The following table contains calculated values: the band gaps of 8 crystals of space group C2, obtained with PBEsol in Quantum ESPRESSO. The crystal structures had been relaxed with PBE before these calculations. The mean atomic mass is not a result of the calculations. It follows directly from the chemical formula.

```
crystal       band gap (eV)  mean atomic mass (u)
YScSi2O7               4.58                    27
MgSi2SnO7              3.24                    28
HfSi2O6                4.98                    37
Li4Hf2WMoO12           2.78                    43
ZrHfTi2Cr2N6           0.00                    46
Ta5O12                 0.00                    65
Ta3Nb3C4N2             0.00                    75
TaNbN2                 0.00                    75
```

In general, a higher mean atomic mass goes together with a smaller band gap. Compare HfSi2O6 with YScSi2O7. The mean atomic mass is higher for HfSi2O6 (37 u, against 27 u), while the band gap of HfSi2O6 is larger (4.98 eV, against 4.58 eV). Averaged over the 3 crystals that contain silicon, the band gap is 4.27 eV. For the remaining crystals the mean is 0.56 eV.

Calculations such as these say nothing about whether each crystal can be made, and some of the crystals exist only on paper.